# Crystals of four elements compared by minimum direct gap, formation energy and mean nearest-neighbour distance

Below are 16 crystals of four elements with their minimum direct gap, formation energy and mean nearest-neighbour distance, as calculated using VASP with PBE. The column for mean atomic mass follows from each formula and is not an output of the calculations.

```json
[
  {"crystal": "Rb2SnI3Br3 (Fmm2)", "mean atomic mass (u)": 101.12, "minimum direct gap (eV)": 0.5, "formation energy (eV/atom)": -1.14, "mean nearest-neighbour distance (Å)": 3.040},
  {"crystal": "Lu2GaInO6 (P-6m2)", "mean atomic mass (u)": 63.05, "minimum direct gap (eV)": 2.4, "formation energy (eV/atom)": -2.67, "mean nearest-neighbour distance (Å)": 2.070},
  {"crystal": "Ba2NaLiP2 (P-62m)", "mean atomic mass (u)": 61.09, "minimum direct gap (eV)": 0.8, "formation energy (eV/atom)": -0.82, "mean nearest-neighbour distance (Å)": 3.039},
  {"crystal": "SnPbBi2O6 (R-3)", "mean atomic mass (u)": 83.99, "minimum direct gap (eV)": 1.8, "formation energy (eV/atom)": -1.27, "mean nearest-neighbour distance (Å)": 2.199},
  {"crystal": "LiPdClO6 (P312)", "mean atomic mass (u)": 27.20, "minimum direct gap (eV)": 1.5, "formation energy (eV/atom)": -0.12, "mean nearest-neighbour distance (Å)": 1.804},
  {"crystal": "La2YAlO6 (P-6m2)", "mean atomic mass (u)": 48.97, "minimum direct gap (eV)": 3.7, "formation energy (eV/atom)": -3.30, "mean nearest-neighbour distance (Å)": 2.123},
  {"crystal": "MgGePN (P3m1)", "mean atomic mass (u)": 35.48, "minimum direct gap (eV)": 1.8, "formation energy (eV/atom)": -0.38, "mean nearest-neighbour distance (Å)": 2.046},
  {"crystal": "YSc2GaN4 (P4/mmm)", "mean atomic mass (u)": 38.07, "minimum direct gap (eV)": 0.3, "formation energy (eV/atom)": -1.30, "mean nearest-neighbour distance (Å)": 2.144},
  {"crystal": "Al3GaB2P6 (Cm)", "mean atomic mass (u)": 29.84, "minimum direct gap (eV)": 0.7, "formation energy (eV/atom)": -0.34, "mean nearest-neighbour distance (Å)": 2.151},
  {"crystal": "CuAgN2O4 (Cm)", "mean atomic mass (u)": 32.93, "minimum direct gap (eV)": 1.6, "formation energy (eV/atom)": -0.18, "mean nearest-neighbour distance (Å)": 1.450},
  {"crystal": "Rb2TaNbO6 (P4/mmm)", "mean atomic mass (u)": 54.08, "minimum direct gap (eV)": 1.9, "formation energy (eV/atom)": -2.51, "mean nearest-neighbour distance (Å)": 2.202},
  {"crystal": "MgZn2CdSe4 (P3m1)", "mean atomic mass (u)": 72.92, "minimum direct gap (eV)": 0.9, "formation energy (eV/atom)": -0.80, "mean nearest-neighbour distance (Å)": 2.527},
  {"crystal": "Ca2TiTeO6 (C2/m)", "mean atomic mass (u)": 35.16, "minimum direct gap (eV)": 1.2, "formation energy (eV/atom)": -2.42, "mean nearest-neighbour distance (Å)": 2.076},
  {"crystal": "LaYSc2O6 (R32)", "mean atomic mass (u)": 41.37, "minimum direct gap (eV)": 3.9, "formation energy (eV/atom)": -3.49, "mean nearest-neighbour distance (Å)": 2.136},
  {"crystal": "HfTeH2O6 (R-3)", "mean atomic mass (u)": 40.41, "minimum direct gap (eV)": 2.6, "formation energy (eV/atom)": -1.49, "mean nearest-neighbour distance (Å)": 1.571},
  {"crystal": "Li2TaNbO6 (P4mm)", "mean atomic mass (u)": 38.37, "minimum direct gap (eV)": 2.7, "formation energy (eV/atom)": -2.61, "mean nearest-neighbour distance (Å)": 1.942}
]
```

As a general tendency, a larger minimum direct gap goes with a lower formation energy in this table. One exception: CuAgN2O4 has the larger minimum direct gap (1.6 eV against 0.3 eV for YSc2GaN4), yet its formation energy (-0.18 eV/atom) is higher than that of YSc2GaN4 (-1.30 eV/atom). Splitting the table, the 10 crystals that contain oxygen average 2.3 eV in minimum direct gap, while the remaining ones average 0.8 eV. The largest minimum direct gap in the table belongs to LaYSc2O6 (3.9 eV), the smallest to YSc2GaN4 (0.3 eV).